Calculated mean nearest-neighbour distance, density and density of states near the Fermi level: crystals of three elements

The table below lists the mean nearest-neighbour distance, density and density of states near the Fermi level of 10 crystals of three elements, calculated with PBEsol in VASP.

```
crystal          structure  mean nearest-neighbour distance (Å)  density (g/cm³)  DOS within 0.2 eV of the Fermi level (states/eV per atom)
ZnSiP2                 R3m                               2.2460              3.4                                                       0.14
CaNiH3    cubic perovskite                               1.8844              4.0                                                       0.17
ScGaP2                R-3m                               2.5752              4.2                                                       0.30
Cs2CuF6              Fm-3m                               2.1311              4.2                                                       0.59
Ti3SbO2              P-3m1                               2.2502              6.5                                                       0.83
LuB2C2              P4/mbm                               1.7315              7.7                                                       0.15
TaVSi2                R-3m                               2.4532              7.8                                                       0.79
TaAlC2                P3m1                               2.0538              8.1                                                       0.13
YbNiSb        half-Heusler                               2.7112              9.6                                                       1.00
Co5CuPt2              P3m1                               2.4884             13.0                                                       0.88
```

In most cases, the crystals whose mean nearest-neighbour distance is larger are also those whose density of states near the Fermi level is higher. ScGaP2 and Ti3SbO2 go against this tendency. The mean nearest-neighbour distance is 2.5752 Å for ScGaP2 and 2.2502 Å for Ti3SbO2, so it is larger for ScGaP2, but the density of states near the Fermi level of ScGaP2 is lower: 0.30 states/eV per atom compared with 0.83 states/eV per atom.

Of all crystals in the table, YbNiSb has the largest mean nearest-neighbour distance (2.7112 Å), and LuB2C2 has the smallest mean nearest-neighbour distance (1.7315 Å). Compare ZnSiP2 and Ti3SbO2. Their mean nearest-neighbour distance is almost equal, at 2.2460 Å and 2.2502 Å, while the density of states near the Fermi level is 0.14 states/eV per atom for ZnSiP2 and 0.83 states/eV per atom for Ti3SbO2.